Below are 10 point defects in crystals that contain oxygen with their maximum atomic spin moment and maximum gap near the Fermi level. The values come from calculations with PBEsol, run in ABINIT 10.8.3.

```
crystal    crystal structure                        defect  max. spin moment of an atom (μB)  max. gap near the Fermi level (eV)
CeO2                fluorite  Ce vacancy, cell of 23 atoms                              0.33                               1.660
ScNbPb2O6               Amm2                       8.33% N                              0.30                               1.899
AlGa3O6                   Cm                      11.1% Zn                              0.12                               2.665
NaHO                  P2_1/m  Na vacancy, cell of 23 atoms                              0.17                               3.107
LiInSi2O6               C2/c    Ga-doped, cell of 40 atoms                              0.29                               3.502
LiTaO3                   R3c    Zr-doped, cell of 40 atoms                              0.07                               3.609
Li2SiO3               Cmc2_1  Si vacancy, cell of 35 atoms                              0.88                               4.074
LiBO2                 P2_1/c   B vacancy, cell of 31 atoms                              1.02                               4.462
HfSiO4                 F-43m    Ga-doped, cell of 24 atoms                              0.09                               4.658
LuAl3O6                   R3  Lu vacancy, cell of 39 atoms                              0.35                               4.823
```

There is no clear link between the maximum gap near the Fermi level and the maximum atomic spin moment here. The maximum gap near the Fermi level is largest for the Lu vacancy in LuAl3O6 (4.823 eV) and smallest for the Ce vacancy in CeO2 (1.660 eV).